## Computed gap between filled and empty levels and maximum shift of a host atom for point defects in crystals that contain zinc

The following table holds gap between filled and empty levels and maximum shift of a host atom of 15 point defects in crystals that contain zinc, as computed with PBEsol in VASP 6.6.1.

```
crystal	crystal structure	defect	gap between filled and empty levels (eV)	max. shift of a host atom (Å)
Zn2AlGa3O8	R-3m	Al-on-Ga antisite, cell of 28 atoms	2.87	0.063
Zn4SiGeO8	I-4	Zn vacancy, cell of 27 atoms	0.00	0.143
MgZnGeO4	Imma	H interstitial, cell of 29 atoms	0.00	0.375
ZnO	zinc blende	H interstitial, cell of 33 atoms	0.00	0.395
MgZn5Te6	Cm	Te vacancy (site 6 of 6), cell of 23 atoms	0.92	0.841
NaZnAs	P4/nmm	Na vacancy, cell of 23 atoms	0.00	0.098
ZnS	P6_3mc	S vacancy (site 2 of 3), cell of 35 atoms	2.01	0.540
MgZn2O3	Pmm2	Zn vacancy (site 1 of 3), cell of 23 atoms	0.00	0.287
Zn6Te3Se2S	Pm	Se interstitial, cell of 25 atoms	1.02	1.126
Mg3Zn2O5	R-3m	Zn-on-Mg antisite (site 1 of 2), cell of 40 atoms	2.36	0.027
ZnBe3O4	I-42m	Zn vacancy, +0.5% biaxial strain in the (001) plane, cell of 39 atoms	0.00	0.055
Zn2Al3GaO8	R-3m	Ga-on-Zn antisite, cell of 28 atoms	0.00	0.029
Zn3CdO4	P3m1	O vacancy (site 1 of 4), cell of 31 atoms	1.19	0.429
Mg3Zn5O8	Pm	O vacancy (site 4 of 8), cell of 31 atoms	1.56	0.265
Mg3ZnO4	C2/m	Zn-on-Mg antisite (site 1 of 2), cell of 32 atoms	2.92	0.029
```

Comparing the maximum shift of a host atom with the gap between filled and empty levels across the table reveals no clear pattern.